### Mean nearest-neighbour distance and density of crystals of space group R3m

Calculated values of mean nearest-neighbour distance and density for 15 crystals of space group R3m are collected in the table. The calculations used LDA in SIESTA 5.4.2.

\begin{tabular}{lrr}
\hline
crystal & mean nearest-neighbour distance (Å) & density (g/cm³) \\
\hline
SnBiSbSe4 & 2.85 & 6.77 \\
In4Te3S3 & 2.77 & 6.16 \\
SrLi3AuSb2 & 2.75 & 6.24 \\
AlGaIn3Sb5 & 2.71 & 5.49 \\
Al2GaIn4As7 & 2.52 & 5.14 \\
Al2In3As3P2 & 2.48 & 4.62 \\
AlSe & 2.45 & 3.61 \\
Ga5As4P & 2.41 & 5.13 \\
ZnInPS & 2.38 & 4.53 \\
Al3B2As3P2 & 2.19 & 3.62 \\
InBP2 & 2.12 & 4.39 \\
Ga2Cd3O6 & 2.05 & 6.73 \\
K3LiNb4O12 & 2.04 & 4.62 \\
ZnAlAuO4 & 1.94 & 7.59 \\
TaVWMoO11 & 1.78 & 5.37 \\
\hline
\end{tabular}

Across the table, the density and the mean nearest-neighbour distance vary without a clear connection. Usually the volumes from LDA are a little smaller than measured ones, and the densities a little higher. Calculations of this kind do not show whether all of these crystals can be made, and some of them exist only on paper.